This table holds calculated shear modulus, minimum optical phonon frequency, elastic constant C12 and Debye temperature for 8 crystals that contain molybdenum. The calculations used r2SCAN and were run in the unnamed code.

| crystal | structure | shear modulus (GPa) | min. optical phonon at Γ (cm⁻¹) | C12 (GPa) | elastic Debye temperature (K) |
|---|---|---|---|---|---|
| In2MoO6 | P4_2/mnm | 74.64 | 63 | 172 | 496.60 |
| Nb5WMo4 | P4/mmm | 78.62 | 46 | 152 | 362.27 |
| Nb2Mo3 | R-3m | 88.52 | 200 | 163 | 399.62 |
| Al5CuWMo | P4/mmm | 115.05 | 100 | 145 | 553.24 |
| MoO3 | ReO3 type | 123.31 | −460 | 52 | 735.69 |
| Mo3Si | Pm-3n | 140.93 | 147 | 149 | 537.00 |
| Zr2MoC2N | P3m1 | 164.85 | 114 | 147 | 684.06 |
| Nb3MoN4 | P-6m2 | 190.96 | 121 | 222 | 715.92 |

In most cases, the crystal with the higher Debye temperature also has the higher shear modulus. Compare MoO3 with Zr2MoC2N. The Debye temperature is 735.69 K for MoO3 and 684.06 K for Zr2MoC2N. The shear modulus is 123.31 GPa for MoO3 and 164.85 GPa for Zr2MoC2N, so MoO3 has the lower shear modulus despite its higher Debye temperature. Nb3MoN4 has the highest shear modulus in the table, at 190.96 GPa. In2MoO6 has the lowest, at 74.64 GPa. Imaginary phonon frequencies are given as negative numbers in this table. Where one appears, the structure is not stable in this form.